**Fermi velocity and density of states near the Fermi level in crystals of two elements**

The table lists the calculated Fermi velocity and density of states near the Fermi level of 11 crystals of two elements, obtained with PBE in GPAW 26.7.0. Before these calculations, the structures were relaxed with PBEsol. Mean atomic masses derive from the formulas, not from the calculations.

<table>
<tr><th>crystal</th><th>structure</th><th>mean atomic mass (u)</th><th>mean Fermi velocity (×10⁵ m/s)</th><th>DOS within 0.2 eV of the Fermi level (states/eV per atom)</th></tr>
<tr><td>FeB</td><td>Cmcm</td><td>33.33</td><td>2.6</td><td>0.781</td></tr>
<tr><td>LiZn</td><td>Fd-3m</td><td>36.16</td><td>10.3</td><td>0.301</td></tr>
<tr><td>SbO2</td><td>fluorite</td><td>51.25</td><td>3.7</td><td>0.496</td></tr>
<tr><td>TiMo</td><td>R-3m</td><td>71.91</td><td>4.1</td><td>1.244</td></tr>
<tr><td>MgPd3</td><td>Cu3Au type</td><td>85.89</td><td>3.6</td><td>0.976</td></tr>
<tr><td>MnRu3</td><td>R-3m</td><td>89.54</td><td>2.8</td><td>1.774</td></tr>
<tr><td>LiPb</td><td>CsCl type</td><td>107.07</td><td>14.0</td><td>0.342</td></tr>
<tr><td>TaNb3</td><td>Fm-3m</td><td>114.92</td><td>5.4</td><td>1.458</td></tr>
<tr><td>HfCu</td><td>CsCl type</td><td>121.02</td><td>2.6</td><td>1.412</td></tr>
<tr><td>W2Mo</td><td>CdI2 type</td><td>154.54</td><td>7.9</td><td>0.496</td></tr>
<tr><td>TaW3</td><td>Cmmm</td><td>183.12</td><td>7.4</td><td>0.374</td></tr>
</table>

In most cases the Fermi velocity is lower where the density of states near the Fermi level is higher. Although the density of states near the Fermi level of TaNb3 is higher than that of FeB (1.458 states/eV per atom against 0.781 states/eV per atom), its Fermi velocity is higher (5.4 ×10⁵ m/s against 2.6 ×10⁵ m/s).